A table of maximum atomic spin moment and formation energy for crystals that contain iron

For 7 crystals that contain iron I computed the maximum atomic spin moment and formation energy with PBE in SIESTA 5.4.2. The table gives the results. Unlike the other columns, the mean atomic mass follows directly from the formula.

| crystal | structure | max. spin moment of an atom (μB) | formation energy (eV/atom) | mean atomic mass (u) |
|---|---|---|---|---|
| FeCo2 | P-6m2 | 2.478 | 0.07 | 57.9 |
| CrFeNi2P2 | P-62m | 2.362 | −0.49 | 47.9 |
| La2FeMoSi2 | P-4m2 | 2.328 | −0.41 | 81.0 |
| Fe4Ni | C2/m | 2.598 | 0.05 | 56.4 |
| FeCo2O4 | spinel | 3.514 | −1.13 | 34.0 |
| BaFe2SnO6 | P4/mmm | 2.975 | −1.60 | 46.4 |
| ScFe2BiO6 | R3 | 4.044 | −1.79 | 46.2 |

As a tendency, the crystals whose maximum atomic spin moment is larger have a lower mean atomic mass. Compared with CrFeNi2P2, FeCo2 has a larger maximum atomic spin moment (2.478 μB against 2.362 μB) and still a mean atomic mass that is higher (57.9 u against 47.9 u). Of all entries, ScFe2BiO6 shows the largest maximum atomic spin moment, at 4.044 μB, while the smallest maximum atomic spin moment belongs to La2FeMoSi2, at 2.328 μB.